## Computed density of states near the Fermi level, formation energy and net spin moment per atom for crystals that contain copper

This entry records the density of states near the Fermi level, formation energy and net spin moment per atom of 12 crystals that contain copper. The values came from PBE calculations run in the unnamed plane-wave code.

| crystal | structure | DOS within 0.2 eV of the Fermi level (states/eV per atom) | formation energy (eV/atom) | net moment per atom (μB) |
|---|---|---|---|---|
| CdCu2SnO4 | P-3m1 | 0.455 | -0.7725 | 0.080 |
| Mg4CuO5 | R-3m | 0.422 | -2.1844 | 0.100 |
| GaInCuO4 | R3m | 0.294 | -1.2966 | 0.144 |
| Cu3Ru | Fm-3m | 1.111 | 0.3156 | 0.348 |
| FeCu4 | R-3m | 0.517 | 0.0658 | 0.511 |
| Co3Cu2Pt3 | R3m | 0.768 | 0.0067 | 0.766 |
| CoCu | P2/m | 0.863 | 0.1358 | 0.803 |
| CoCu | WC type | 0.971 | 0.1479 | 0.831 |
| Co3Ni2Cu2 | I4mm | 1.015 | 0.0340 | 0.858 |
| FeCuSeO | P3m1 | 0.651 | -0.3954 | 1.077 |
| Fe2Ni5Cu | Pmmm | 0.743 | -0.0412 | 1.123 |
| GdCuAs2 | P4/nmm | 0.266 | -0.8371 | 1.732 |

Comparing the formation energy with the net spin moment per atom gave no clear pattern for this set. The net spin moment per atom was largest for GdCuAs2 (1.732 μB) and smallest for CdCu2SnO4 (0.080 μB).